For 17 crystals of space group Cc, the table gives the volume per atom and density that PET-OMat-S+D3(BJ) calculations in UPET 0.3.1 yield.

\begin{tabular}{lrr}
\hline
crystal & volume per atom (Å³) & density (g/cm³) \\
\hline
Cs3La3Si2Br4 & 39.83 & 4.1 \\
Cs3La3Si2Cl4 & 37.20 & 3.8 \\
Al2Te3 & 31.03 & 4.7 \\
Ga2Te3 & 30.80 & 5.6 \\
BiSbSe3 & 26.85 & 7.0 \\
In2S3 & 25.22 & 4.3 \\
Cd4SnS6 & 24.39 & 4.7 \\
GaInS3 & 23.64 & 3.9 \\
Ga3As2P & 21.96 & 4.9 \\
Al2GaP3 & 20.23 & 3.0 \\
GaCuSeS & 19.96 & 5.1 \\
Cu2GeS3 & 18.00 & 4.6 \\
AsOF & 16.79 & 3.6 \\
SiGe5N8 & 12.15 & 4.9 \\
MgInSiN3 & 12.08 & 4.8 \\
MgZn3O4 & 12.07 & 4.9 \\
VPO5 & 11.85 & 3.2 \\
\hline
\end{tabular}

Of all entries, BiSbSe3 has the highest density, at 7.0 g/cm³, and Al2GaP3 the lowest density, at 3.0 g/cm³. We find no clear pattern between the volume per atom and the density in these crystals. To obtain the density, divide the mean atomic mass by the volume per atom. If the mass is in u and the volume in Å³, the factor 1.6605 converts the result to g/cm³. The mean density is 3.7 g/cm³ among the 3 crystals that contain phosphorus, compared with 4.7 g/cm³ among the others. A similar volume per atom, 20.23 Å³ for Al2GaP3 and 19.96 Å³ for GaCuSeS, does not bring a similar density. The values are 3.0 g/cm³ and 5.1 g/cm³.